# Band gap and mean nearest-neighbour distance computed for crystals of space group P-4m2

For 13 crystals of space group P-4m2 we compute the band gap and mean nearest-neighbour distance with r2SCAN, using VASP, and collect the results in the table below. The calculations do not produce the mean atomic mass. We obtain it from the formula.

\begin{tabular}{lrrr}
\hline
crystal & band gap (eV) & mean atomic mass (u) & mean nearest-neighbour distance (Å) \\
\hline
ZrGe3O8 & 2.1 & 36.43 & 1.8664 \\
AgBi3As2Te2 & 0.0 & 142.48 & 2.8506 \\
Zr2Hf4SiGeO16 & 4.4 & 52.21 & 1.8622 \\
B2SbP & 0.7 & 43.59 & 2.0742 \\
Co3Ni3PtW & 0.0 & 91.47 & 2.5366 \\
CdGeP2 & 0.0 & 61.75 & 2.4097 \\
Ga4Sb3P & 0.4 & 84.39 & 2.5646 \\
Y3AgAs2Te2 & 1.3 & 97.45 & 2.8111 \\
Mo8N5 & 0.0 & 64.43 & 2.1075 \\
Mg2Fe3Co3C2 & 0.0 & 41.70 & 2.0728 \\
Ca3Hf3Pb2C2 & 0.0 & 109.41 & 2.5099 \\
AlGa2InP4 & 1.7 & 50.64 & 2.3924 \\
Sc3AgAs2Te2 & 1.1 & 80.97 & 2.6970 \\
\hline
\end{tabular}

Among these crystals, AgBi3As2Te2 has the largest mean nearest-neighbour distance, 2.8506 Å, and Zr2Hf4SiGeO16 the smallest, 1.8622 Å. Crystals with a larger mean nearest-neighbour distance mostly have a higher mean atomic mass as well. One exception concerns Sc3AgAs2Te2 and Ca3Hf3Pb2C2: Sc3AgAs2Te2 has the larger mean nearest-neighbour distance, 2.6970 Å compared with 2.5099 Å, but its mean atomic mass, 80.97 u, is lower than the 109.41 u of Ca3Hf3Pb2C2. For AgBi3As2Te2 the mean nearest-neighbour distance is 2.8506 Å, for Y3AgAs2Te2 it is 2.8111 Å, almost the same. The mean atomic mass, in contrast, differs clearly: 142.48 u and 97.45 u. Such calculations do not establish that all of these crystals can be made, and some of them have so far appeared only on paper.